Crystals of space group R3m that contain arsenic: density, formation energy, lattice parameter a and minimum direct gap

Calculations with PBEsol+D3(BJ) in SIESTA 5.4.2 gave the density, formation energy, lattice parameter a and minimum direct gap of the 10 crystals of space group R3m that contain arsenic listed here.

| crystal | density (g/cm³) | formation energy (eV/atom) | a (Å) | minimum direct gap (eV) |
|---|---|---|---|---|
| Al5As2P3 | 2.96 | -0.450 | 3.9121 | 2.225 |
| Al2AsP | 3.09 | -0.437 | 3.9293 | 2.139 |
| Al5As4P | 3.48 | -0.406 | 3.9751 | 2.097 |
| ZnAlAsSe | 4.55 | -0.448 | 3.9920 | 1.677 |
| AlCdAsSe | 4.93 | -0.428 | 4.0890 | 1.324 |
| Ga5As2P3 | 4.69 | -0.321 | 3.8978 | 1.238 |
| Al5SbAs4 | 3.87 | -0.296 | 4.0700 | 0.899 |
| Al2SbAs | 4.06 | -0.176 | 4.1660 | 0.588 |
| AlHgAsSe | 6.34 | -0.319 | 4.1071 | 0.490 |
| In5As2P3 | 5.17 | -0.143 | 4.2010 | 0.285 |

In5As2P3 showed the largest lattice parameter a in the table (4.2010 Å), while the smallest lattice parameter a, 3.8978 Å, was found for Ga5As2P3. A larger minimum direct gap mostly went together with a smaller lattice parameter a. Not every crystal followed this tendency. Al5As4P, with a minimum direct gap of 2.097 eV, had a larger minimum direct gap than Ga5As2P3 (1.238 eV), yet its lattice parameter a of 3.9751 Å was larger than the 3.8978 Å of Ga5As2P3. Divided into the 5 crystals that contain phosphorus and the remaining ones, the table gave mean values of lattice parameter a of 3.9831 Å and 4.0848 Å. Down the group, the lattice parameter a did not change in one direction throughout: Al5As2P3 3.9121 Å, Ga5As2P3 3.8978 Å, In5As2P3 4.2010 Å.